Listed in this table are 11 iron-doped crystals, together with their maximum atomic spin moment and density of states near the Fermi level. All values were calculated with r2SCAN using VASP. These calculations start from structures that had been relaxed with PBEsol.

| crystal | crystal structure | defect | max. spin moment of an atom (μB) | DOS within 0.4 eV of the Fermi level (states/eV per atom) |
|---|---|---|---|---|
| TiCo2 | cubic Laves | Fe-doped, cell of 24 atoms | 2.26 | 1.062 |
| Ru | fcc | Fe-doped, cell of 27 atoms | 2.80 | 0.989 |
| MnCrAs | P4/nmm | Fe-doped, cell of 24 atoms | 3.55 | 0.633 |
| MnAlCo2 | Heusler | Fe-doped, cell of 32 atoms | 2.92 | 0.625 |
| Ta3Ru | P4/mmm | Fe-doped, cell of 32 atoms | 1.88 | 0.506 |
| Al3CoNiCu | Amm2 | Fe-doped, cell of 24 atoms | 1.39 | 0.366 |
| VSiC2 | R3m | Fe-doped, cell of 28 atoms | 2.80 | 0.365 |
| Mn2AlB2 | Cmmm | Fe-doped, cell of 25 atoms | 1.67 | 0.359 |
| Cu2Sb | P4/nmm | Fe-doped, cell of 24 atoms | 2.48 | 0.315 |
| BaCu3O4 | Cmmm | Fe-doped, cell of 32 atoms | 2.88 | 0.153 |
| AlGaAsN | P3m1 | Fe-doped, cell of 32 atoms | 2.56 | 0.133 |

The highest density of states near the Fermi level in the table belongs to Fe-doped TiCo2 (1.062 states/eV per atom). The lowest is that of Fe-doped AlGaAsN (0.133 states/eV per atom). Comparison of the maximum atomic spin moment with the density of states near the Fermi level reveals no consistent tendency in either direction. Fe-doped MnAlCo2 and Fe-doped BaCu3O4 have nearly the same maximum atomic spin moment (2.92 μB and 2.88 μB) but clearly different values of density of states near the Fermi level (0.625 states/eV per atom and 0.153 states/eV per atom). Averaged over the 3 crystals that contain copper, the density of states near the Fermi level amounts to 0.278 states/eV per atom. For the others, the average is 0.584 states/eV per atom.